# Films that contain gallium and their mean nearest-neighbour distance and surface energy

The table holds 16 films that contain gallium. It lists their mean nearest-neighbour distance and surface energy. UPET 0.3.1 was used to compute these with PET-OMat-S+D3(BJ).

\begin{tabular}{lrrrr}
\hline
crystal & crystal structure & film & mean nearest-neighbour distance (Å) & surface energy (J/m²) \\
\hline
GaIn2Sb3(100) & I-4m2 & 6.8 Å & 2.77 & 0.6 \\
Al2Ga2InP5(11-20) & R3m & 7.8 Å & 2.36 & 1.0 \\
Al2GaSbAs2(11-20) & P3m1 & 4.1 Å & 2.46 & 0.7 \\
GaP(11-20) & wurtzite & 5.7 Å & 2.34 & 1.0 \\
ScGaInN3(11-20) & P3m1 & 4.8 Å & 2.09 & 2.4 \\
Ga4InSbAs4(11-20) & R3m & 6.2 Å & 2.50 & 0.7 \\
GaN(110) & zinc blende & 8.0 Å & 1.91 & 2.1 \\
Y2AlGaN4(010) & Cm & 8.7 Å & 1.97 & 1.0 \\
AlGaInP3(010) & Cm & 6.0 Å & 2.37 & 1.0 \\
Ga3SbAs2(11-20) & P3m1 & 4.2 Å & 2.46 & 0.6 \\
Ga3Fe(100) & P4\_2/mnm & 15.4 Å & 2.38 & 2.0 \\
Al4GaSb4As(010) & Cm & 4.3 Å & 2.55 & 0.7 \\
Ga2In3P5(100) & C2 & 13.5 Å & 2.43 & 1.2 \\
Al2Ga3Sb5(11-20) & R3m & 8.7 Å & 2.66 & 0.7 \\
GaInAs2(11-20) & R3m & 8.3 Å & 2.51 & 0.7 \\
Ga3SbAsP(100) & Imm2 & 6.0 Å & 2.45 & 0.8 \\
\hline
\end{tabular}

Crystals with a larger mean nearest-neighbour distance mostly have a lower surface energy. This is a tendency, not a strict rule. Ga3Fe(100) and Y2AlGaN4(010) go against this tendency. Ga3Fe(100) has the larger mean nearest-neighbour distance, 2.38 Å against 1.97 Å. Yet its surface energy is higher, 2.0 J/m² against 1.0 J/m². Of all crystals here, GaIn2Sb3(100) has the largest mean nearest-neighbour distance. Its value is 2.77 Å. The smallest mean nearest-neighbour distance is that of GaN(110), at 1.91 Å.